**Point defects in crystals that contain oxygen: maximum atomic spin moment and maximum gap near the Fermi level**

This table collects calculated maximum atomic spin moment and maximum gap near the Fermi level for 7 point defects in crystals that contain oxygen, obtained with PBEsol in CP2K. Before these calculations, the structures were relaxed with a different method, r2SCAN.

| crystal | crystal structure | defect | max. spin moment of an atom (μB) | max. gap near the Fermi level (eV) |
|---|---|---|---|---|
| LaNbO4 | I4_1/a | 25% Hf | 0.1 | 3.949 |
| SrBi2O6 | P-31m | Ge-doped, cell of 27 atoms | 0.2 | 1.300 |
| BaZr2SnO6 | Pmm2 | Au-doped, cell of 40 atoms | 0.4 | 1.934 |
| ZrO2 | Pca2_1 | 25% Ca | 0.6 | 3.163 |
| Ta2O5 | Cmmm | Na-doped, cell of 28 atoms | 0.8 | 1.527 |
| ZrSiO4 | I4_1/amd | W-doped, cell of 48 atoms | 2.1 | 2.944 |
| SiO2 | P3_221 | Fe-doped, cell of 27 atoms | 3.5 | 2.207 |

Comparing the maximum atomic spin moment with the maximum gap near the Fermi level across the table reveals no clear pattern. The maximum gap near the Fermi level of LaNbO4 with 25% Hf, 3.949 eV, is the largest value in the table, and that of Ge-doped SrBi2O6, 1.300 eV, is the smallest.